Table of density, band gap and lattice parameter a for crystals of space group I4_1md that contain silicon

I ran PBEsol calculations in GPAW 26.7.0 for 6 crystals of space group I4_1md that contain silicon, and the table collects their density, band gap and lattice parameter a. Mean atomic masses are not from the calculations but from the formulas.

| crystal | density (g/cm³) | mean atomic mass (u) | band gap (eV) | a (Å) |
|---|---|---|---|---|
| SiCO4 | 3.00 | 17.3 | 4.81 | 5.5209 |
| TiSiO4 | 4.23 | 23.3 | 1.57 | 6.1945 |
| BaSiGe | 5.06 | 79.3 | 0.00 | 4.6696 |
| CeAlSi | 5.17 | 65.1 | 0.00 | 4.1525 |
| SnSiO4 | 5.81 | 35.1 | 2.38 | 6.3809 |
| HfSiO4 | 7.29 | 45.1 | 3.27 | 6.4121 |

Where the band gap is larger, the mean atomic mass is usually lower. HfSiO4 does not fit the trend. Compared with TiSiO4, its band gap is larger (3.27 eV against 1.57 eV), while its mean atomic mass is higher (45.1 u against 23.3 u).